Computed elastic constant C44 and minimum optical phonon frequency across crystals that contain sulfur

We report the elastic constant C44 and minimum optical phonon frequency of 12 crystals that contain sulfur, calculated at the PET-OMat-S level with UPET 0.3.1.

| crystal | structure | C44 (GPa) | min. optical phonon at Γ (cm⁻¹) |
|---|---|---|---|
| WSnS4 | P-4m2 | 32 | 51.55 |
| MgCdC2S6 | R-3 | 13 | -57.41 |
| CdSn3S4 | Pm-3m | 17 | -44.72 |
| Sc2TiS4Cl2 | I4/mmm | 11 | -51.64 |
| AlTlAg2S4 | I-4 | 22 | 32.82 |
| Mg2HgSeS2 | P3m1 | 14 | 33.58 |
| KGdRu2S6 | P4/mmm | 20 | -67.03 |
| Zn3Cd5SeS7 | P3m1 | 18 | 22.66 |
| Pb4TeSeS2 | P3m1 | 8 | 22.46 |
| Ti4BS2N | P-3m1 | 145 | 142.17 |
| Hf2SiGeS2 | P-4m2 | 78 | 94.41 |
| Ti4CS | I-4m2 | 32 | 121.44 |

The minimum optical phonon frequency is highest for Ti4BS2N (142.17 cm⁻¹) and lowest for KGdRu2S6 (-67.03 cm⁻¹). Crystals with a higher minimum optical phonon frequency tend to have a higher elastic constant C44 as well. Pb4TeSeS2 and KGdRu2S6 go against this trend: Pb4TeSeS2 has the higher minimum optical phonon frequency of the two (22.46 cm⁻¹ against -67.03 cm⁻¹), yet its elastic constant C44 is lower (8 GPa against 20 GPa). On average, the minimum optical phonon frequency is -26.49 cm⁻¹ for the 3 crystals that contain cadmium and 42.20 cm⁻¹ for the others.

Following common practice, imaginary phonon frequencies appear as negative numbers in the table. Their presence means the structure, as given, is not stable.